Below are calculated mean nearest-neighbour distance and minimum optical phonon frequency for 14 crystals of space group P-6m2. Method: r2SCAN, program: VASP.

```
crystal	mean nearest-neighbour distance (Å)	min. optical phonon at Γ (cm⁻¹)
KSnPBr2	2.785	-214
SrAlSn	2.958	-27
Mg3BiAs2P	2.557	26
RbPb2PBr2	3.165	35
SiGe3	2.409	51
Cd2SeS	2.788	57
Al2InCuO4	1.941	60
CaAlGe	2.726	62
SrAlGa	2.853	95
HfTaN2	2.220	111
Sc3InN4	2.155	135
Co2SO	2.170	144
Sc3GaN4	2.111	146
Al2CO	1.987	325
```

Of all the crystals here, KSnPBr2 has the lowest minimum optical phonon frequency, -214 cm⁻¹, and Al2CO the highest, 325 cm⁻¹. On the whole, mean nearest-neighbour distance goes down as minimum optical phonon frequency goes up: where the minimum optical phonon frequency is higher, the mean nearest-neighbour distance tends to be smaller. SrAlGa and Mg3BiAs2P go against this. SrAlGa has the higher minimum optical phonon frequency of the two (95 cm⁻¹ against 26 cm⁻¹), yet its mean nearest-neighbour distance is larger: 2.853 Å against 2.557 Å. Reading the table: any negative frequency is really an imaginary frequency, and it tells us the structure isn't stable in this arrangement.